This table contains Young's modulus and band gap of 7 crystals that contain selenium. The values come from HSEsol calculations run in the unnamed code.

| crystal | structure | Young's modulus (GPa) | band gap (eV) |
|---|---|---|---|
| GaCuSeS | Cc | 94.3 | 1.8 |
| Ga2Cu2Se3S | C2 | 90.0 | 1.6 |
| Ga2Cu2SeS3 | C2 | 98.5 | 2.0 |
| LiAl2AgSe4 | I-4 | 52.3 | 3.1 |
| CdPb3Se4 | Pm-3m | 78.3 | 0.0 |
| Cd3PbSe4 | Pm-3m | 80.6 | 0.0 |
| Pd3Se2 | R32 | 101.3 | 0.0 |

Within this set, Young's modulus does not follow band gap in any clear way. The highest Young's modulus in the table belongs to Pd3Se2 (101.3 GPa), the lowest to LiAl2AgSe4 (52.3 GPa). Of the crystals listed, 3 contain copper. Their mean Young's modulus is 94.3 GPa, against 78.1 GPa for the others.

Whether each of these crystals can actually be made is not established by calculations of this kind, and some are known only on paper.